For 13 crystals of space group P3m1 that contain platinum, we compute the volume per atom, density of states near the Fermi level and density with PBEsol, using GPAW, and collect the results in the table below. The mean atomic mass does not come from the calculations. It follows directly from the chemical formula.

| crystal | volume per atom (Å³) | DOS within 0.2 eV of the Fermi level (states/eV per atom) | mean atomic mass (u) | density (g/cm³) |
|---|---|---|---|---|
| CoPtRuSi6 | 14.4 | 0.36 | 58.18 | 6.700 |
| Al3NiPt | 14.8 | 0.21 | 66.94 | 7.509 |
| Pd3Pt2Si3Ge2 | 16.6 | 0.38 | 93.89 | 9.366 |
| Co3Cu4Pt | 11.7 | 0.63 | 78.26 | 11.063 |
| CoNi2Pt3Si3 | 14.0 | 0.46 | 93.98 | 11.180 |
| AlCuPt | 13.9 | 0.44 | 95.20 | 11.373 |
| Co5CuPt2 | 12.1 | 0.87 | 93.55 | 12.875 |
| InHgPt | 21.6 | 0.39 | 170.16 | 13.084 |
| Co2PtRh | 12.7 | 1.12 | 103.96 | 13.551 |
| PtRhMo2 | 14.9 | 1.09 | 122.47 | 13.693 |
| NiCuPt | 12.6 | 1.18 | 105.77 | 13.965 |
| PtRhRu2 | 13.9 | 1.23 | 125.03 | 14.978 |
| Pt7Rh3 | 14.7 | 1.86 | 167.43 | 18.868 |

- The density ranges from 6.700 g/cm³ for CoPtRuSi6 up to 18.868 g/cm³ for Pt7Rh3.
- Crystals with a higher density tend to have a higher density of states near the Fermi level as well.
- Compared with Co3Cu4Pt, InHgPt goes against the trend. It has a higher density, 13.084 g/cm³ instead of 11.063 g/cm³, and still its density of states near the Fermi level of 0.39 states/eV per atom is lower than the 0.63 states/eV per atom of Co3Cu4Pt.
- The mean density is 15.272 g/cm³ for the 4 crystals that contain rhodium, compared with 10.791 g/cm³ for the rest of the table.

Whether all of these crystals can be made is a question these calculations do not answer, and some of them exist only on paper.